We calculated the formation energy and mean nearest-neighbour distance of 9 crystals of space group R3m with rev-vdW-DF2 in VASP 6.6.1. The results are collected in the table. The mean atomic mass is derived from the composition and does not depend on the calculations. Some of these crystals exist only on paper, and calculations of this kind do not show which of them can be made.

| crystal | mean atomic mass (u) | formation energy (eV/atom) | mean nearest-neighbour distance (Å) |
|---|---|---|---|
| Si3Ge2PbC2 | 57.6 | 0.21 | 2.163 |
| Si4Ge2PbC3 | 50.1 | 0.13 | 2.115 |
| CdSiTe2Se | 94.9 | -0.09 | 2.781 |
| GaAgSeS | 72.2 | -0.13 | 2.526 |
| InBiSb2Te6 | 133.3 | -0.18 | 3.049 |
| Pt8Te7Se | 158.3 | -0.31 | 2.584 |
| AlAuIN | 91.2 | -0.32 | 2.467 |
| ZnCdSeS | 72.2 | -0.70 | 2.425 |
| VSe2 | 69.6 | -0.72 | 2.484 |

In general, the mean nearest-neighbour distance is larger where the mean atomic mass is higher. AlAuIN does not follow this tendency: its mean atomic mass is higher than that of GaAgSeS (91.2 u compared with 72.2 u), yet its mean nearest-neighbour distance is smaller (2.467 Å compared with 2.526 Å). In this set, Si4Ge2PbC3 has the smallest mean nearest-neighbour distance, 2.115 Å, and InBiSb2Te6 the largest, 3.049 Å.